Calculated mean nearest-neighbour distance and density of crystals that contain gold

Here we look at 13 crystals that contain gold. Their mean nearest-neighbour distance and density, given in the table, come from calculations with LDA carried out in SIESTA. Note that the column for the mean atomic mass comes from the formula alone and not from the calculations.

```json
[
  {"crystal": "Au5W3 (Im-3m)", "mean nearest-neighbour distance (Å)": 2.77, "density (g/cm³)": 19.6, "mean atomic mass (u)": 192},
  {"crystal": "Ta3Au (Pm-3n)", "mean nearest-neighbour distance (Å)": 2.64, "density (g/cm³)": 18.1, "mean atomic mass (u)": 185},
  {"crystal": "In2AgAu11Sn2 (I4/mmm)", "mean nearest-neighbour distance (Å)": 2.91, "density (g/cm³)": 15.9, "mean atomic mass (u)": 171},
  {"crystal": "InAu3Sb (P2/m)", "mean nearest-neighbour distance (Å)": 2.77, "density (g/cm³)": 13.0, "mean atomic mass (u)": 165},
  {"crystal": "AuBiTe2 (P3m1)", "mean nearest-neighbour distance (Å)": 2.81, "density (g/cm³)": 7.8, "mean atomic mass (u)": 165},
  {"crystal": "AuPd (Fd-3m)", "mean nearest-neighbour distance (Å)": 2.72, "density (g/cm³)": 16.3, "mean atomic mass (u)": 152},
  {"crystal": "In4Au (Ccce)", "mean nearest-neighbour distance (Å)": 2.82, "density (g/cm³)": 9.2, "mean atomic mass (u)": 131},
  {"crystal": "InAu2N (P4/mmm)", "mean nearest-neighbour distance (Å)": 2.19, "density (g/cm³)": 10.0, "mean atomic mass (u)": 131},
  {"crystal": "CuAuSn2 (Imm2)", "mean nearest-neighbour distance (Å)": 2.62, "density (g/cm³)": 10.4, "mean atomic mass (u)": 124},
  {"crystal": "Ga2Au (antifluorite)", "mean nearest-neighbour distance (Å)": 2.62, "density (g/cm³)": 10.1, "mean atomic mass (u)": 112},
  {"crystal": "Cu2AuBr3 (P3m1)", "mean nearest-neighbour distance (Å)": 2.37, "density (g/cm³)": 7.0, "mean atomic mass (u)": 94},
  {"crystal": "Mn2AuSi (P4/mmm)", "mean nearest-neighbour distance (Å)": 2.49, "density (g/cm³)": 11.2, "mean atomic mass (u)": 84},
  {"crystal": "GaAuS2 (I-42d)", "mean nearest-neighbour distance (Å)": 2.33, "density (g/cm³)": 6.7, "mean atomic mass (u)": 83}
]
```

As a rule, though not without exceptions, a larger mean nearest-neighbour distance goes together with a higher mean atomic mass in this table. One exception is In4Au compared with Ta3Au. Its mean nearest-neighbour distance of 2.82 Å exceeds the 2.64 Å of Ta3Au, while its mean atomic mass of 131 u is lower than the 185 u of Ta3Au. Compare Ta3Au and Ga2Au. Their mean nearest-neighbour distance is almost equal (2.64 Å and 2.62 Å), while the mean atomic mass is 185 u for the first and 112 u for the second. The mean nearest-neighbour distance ranges from 2.19 Å for InAu2N up to 2.91 Å for In2AgAu11Sn2.